**Data set: crystals that contain hafnium and their longitudinal speed of sound, Poisson's ratio and volume per atom**

This exercise uses calculated data for 17 crystals that contain hafnium. The table gives longitudinal speed of sound, Poisson's ratio and volume per atom, obtained with SevenNet-l3i5 in SevenNet.

| crystal | structure | longitudinal speed of sound (km/s) | Poisson's ratio | volume per atom (Å³) |
|---|---|---|---|---|
| HfTiVN3 | P3m1 | 6.4 | 0.344 | 9.921 |
| HfSi2Ge2Sn3O16 | C2 | 6.1 | 0.378 | 10.417 |
| HfTi2SiO8 | Pmmm | 8.1 | 0.306 | 10.675 |
| Hf2NbO6 | P-3m1 | 6.4 | 0.333 | 10.838 |
| HfTiCN | P3m1 | 6.6 | 0.285 | 11.206 |
| Zr2HfNbN4 | I-4m2 | 6.8 | 0.320 | 11.793 |
| ZrHfGe2O8 | I-4m2 | 7.0 | 0.314 | 12.005 |
| Zr2Hf2C3N | R-3m | 6.6 | 0.250 | 12.706 |
| Y4ZrHf3O14 | R-3m | 6.5 | 0.273 | 13.325 |
| Y4Zr3HfO14 | R-3m | 7.0 | 0.278 | 13.481 |
| Hf3Co3Si2Ge | P-6 | 4.9 | 0.349 | 14.690 |
| ZrHfPb2O6 | R3m | 4.7 | 0.307 | 14.965 |
| HfCoSi2 | Pmma | 5.4 | 0.316 | 15.056 |
| HfVNiPt5Si8 | Pm | 4.5 | 0.388 | 15.082 |
| Zr2HfTiN2 | Pm | 5.2 | 0.413 | 15.221 |
| Hf6Co3NiSi6 | Cm | 5.2 | 0.330 | 15.232 |
| Hf5MnAs4 | C2/m | 4.1 | 0.334 | 18.344 |

Next we compare the volume per atom with the longitudinal speed of sound. Crystals with a larger volume per atom mostly have a lower longitudinal speed of sound. An example against the trend is Y4Zr3HfO14 compared with HfSi2Ge2Sn3O16. With 13.481 Å³ against 10.417 Å³, Y4Zr3HfO14 has the larger volume per atom. Its longitudinal speed of sound, however, is higher: 7.0 km/s against 6.1 km/s.